I calculated the gap between filled and empty levels and maximum atomic spin moment of 7 point defects in crystals that contain oxygen with PBE, using the unnamed code, and the table lists the results.

```
crystal  crystal structure                            defect  gap between filled and empty levels (eV)  max. spin moment of an atom (μB)
HfO2                P2_1/c      Hf vacancy, cell of 23 atoms                                      0.00                              0.75
Si2GeO6                 C2                           16.7% N                                      0.76                              0.55
TiO2                  C2/m                           12.5% N                                      0.19                              0.54
Li2PdO2               Immm                           4.17% N                                      0.59                              0.37
Mg2ZnO3               Immm                          6.67% As                                      0.08                              0.26
YTaO4                 P2_1  Y interstitial, cell of 25 atoms                                      0.26                              0.17
MgTiO3                 R-3        Li-doped, cell of 40 atoms                                      0.00                              0.07
```

I find no clear connection between gap between filled and empty levels and maximum atomic spin moment among these crystals.